The following table gives 13 crystals of three elements together with their density and mean nearest-neighbour distance, as obtained from PET-OMAD-S calculations run in UPET. The mean atomic mass in the table is not a calculated result. It follows directly from the chemical formula.

| crystal | density (g/cm³) | mean atomic mass (u) | mean nearest-neighbour distance (Å) |
|---|---|---|---|
| Ta3P2C (R32) | 12.068 | 102.8 | 2.4157 |
| YTaO4 (P-4m2) | 8.261 | 55.6 | 2.1030 |
| AuBiSe2 (P3m1) | 7.877 | 141.0 | 2.6842 |
| CsHgF3 (cubic perovskite) | 6.802 | 78.1 | 2.4733 |
| Al4CuPt (I422) | 6.659 | 61.1 | 2.5648 |
| Ge4SnTe5 (Cm) | 6.435 | 104.7 | 2.8654 |
| ZnCu2O4 (I4_1/a) | 5.978 | 36.6 | 1.8719 |
| CaCu2P2 (I4/mmm) | 5.038 | 45.8 | 2.4571 |
| CrReS6 (P4/m) | 4.723 | 53.8 | 2.1586 |
| Ga4P3N (P3m1) | 4.498 | 48.2 | 2.1984 |
| Ga2InP3 (Cc) | 4.418 | 57.9 | 2.3826 |
| Na4IBr3 (Pm-3m) | 3.402 | 57.3 | 3.0358 |
| Mg3NF3 (Pm-3m) | 3.185 | 20.6 | 2.1089 |

As a rule, though not without exceptions, the crystals whose mean nearest-neighbour distance is larger also have a higher mean atomic mass. Look at Na4IBr3 and Ta3P2C to see that the rule is not strict: Na4IBr3 has a larger mean nearest-neighbour distance (3.0358 Å against 2.4157 Å), but a lower mean atomic mass (57.3 u against 102.8 u). The mean nearest-neighbour distance ranges from 1.8719 Å for ZnCu2O4 up to 3.0358 Å for Na4IBr3.